The following table reports calculated values of the density and volume per atom for 13 crystals of space group R-3m that contain carbon, obtained at the PET-OMAD-S level in UPET. The column of mean atomic masses derives from the formulas and not from the calculations.

```
crystal   mean atomic mass (u)  density (g/cm³)  volume per atom (Å³)
Ta3WC4                    96.8             14.9                  10.8
Hf2C                     123.0             12.6                  16.2
Ta2CS                    101.5             12.5                  13.4
Ti3WC4                    46.9              7.8                   9.9
Hf3Al4C6                  55.0              7.7                  11.8
Zr3NbC4                   51.8              7.0                  12.2
V2CN                      32.0              6.2                   8.6
GeC                       42.3              5.8                  12.2
Ti5CN4                    30.7              5.4                   9.4
ZrC                       51.6              5.2                  16.6
BaMgC2O6                  28.2              3.9                  12.1
MgB12C2                   11.9              2.6                   7.7
B13C2                     11.0              2.5                   7.4
```

At one end of the range of densities stands Ta3WC4 with 14.9 g/cm³, at the other B13C2 with 2.5 g/cm³. On the whole, the density and the mean atomic mass rise together: where the density is higher, the mean atomic mass is usually higher too. One pair that goes against it is V2CN and ZrC. Although V2CN has the higher density, 6.2 g/cm³ compared with 5.2 g/cm³, its mean atomic mass of 32.0 u is lower than the 51.6 u of ZrC. The heavier atoms of ZrC are more than offset by the larger space each occupies, 16.6 Å³ compared with 8.6 Å³ for V2CN, and this is why ZrC is the less dense of the two.